For 10 point defects in crystals that contain tungsten, the maximum shift of a host atom, outward shift of the neighbours and maximum gap near the Fermi level were calculated with GFN1-xTB using tblite 0.8.0. The results are tabulated below.

```
crystal,crystal structure,defect,max. shift of a host atom (Å),mean outward shift of neighbours (Å),max. gap near the Fermi level (eV)
WMoSe4,P-6m2,"Se vacancy (next to 3 Mo), −1.2% biaxial strain in the (0001) plane, cell of 23 atoms",0.217,-0.13,0.432
W4MoSe5S5,Cm,"Se-on-S antisite (site 4 of 5), cell of 30 atoms",0.037,0.00,1.426
W2Se3S,P3m1,"Se vacancy (site 2 of 3), cell of 23 atoms",0.101,-0.08,0.279
W2Mo2SeS7,Cm,"Se-on-W antisite (next to 6 S), cell of 24 atoms",0.122,0.02,0.564
W3MoS8,Imm2,"W vacancy (site 1 of 2), cell of 23 atoms",0.350,-0.01,0.342
WMoS4,Pm,"W-on-Mo antisite, cell of 36 atoms",0.032,-0.03,1.464
WMoSeS3,P3m1,"W-on-Mo antisite, cell of 24 atoms",0.037,-0.03,1.422
WSeS,Cm,"S-on-Se antisite (site 1 of 4), cell of 24 atoms",0.022,-0.02,1.524
WMoSe2S2,P3m1,"W-on-Mo antisite, cell of 24 atoms",0.039,-0.03,1.201
W2SeS3,–,"Se-on-S antisite (site 2 of 3), sheet, cell of 36 atoms",0.037,0.00,2.153
```

In most cases, a crystal with a larger maximum gap near the Fermi level showed a smaller maximum shift of a host atom. The Se vacancy in WMoSe4 and the Se vacancy in W2Se3S were one exception. Although the Se vacancy in WMoSe4 had the larger maximum gap near the Fermi level (0.432 eV, against 0.279 eV for the Se vacancy in W2Se3S), its maximum shift of a host atom of 0.217 Å was larger than the 0.101 Å of the Se vacancy in W2Se3S. Another exception was found for the Se-on-S antisite in W2SeS3 and the W-on-Mo antisite in WMoS4. The Se-on-S antisite in W2SeS3 showed a larger maximum gap near the Fermi level than the W-on-Mo antisite in WMoS4, 2.153 eV against 1.464 eV, while its maximum shift of a host atom was larger, 0.037 Å against 0.032 Å. The largest maximum gap near the Fermi level in the table was found for the Se-on-S antisite in W2SeS3, at 2.153 eV. The smallest maximum gap near the Fermi level was that of the Se vacancy in W2Se3S, at 0.279 eV.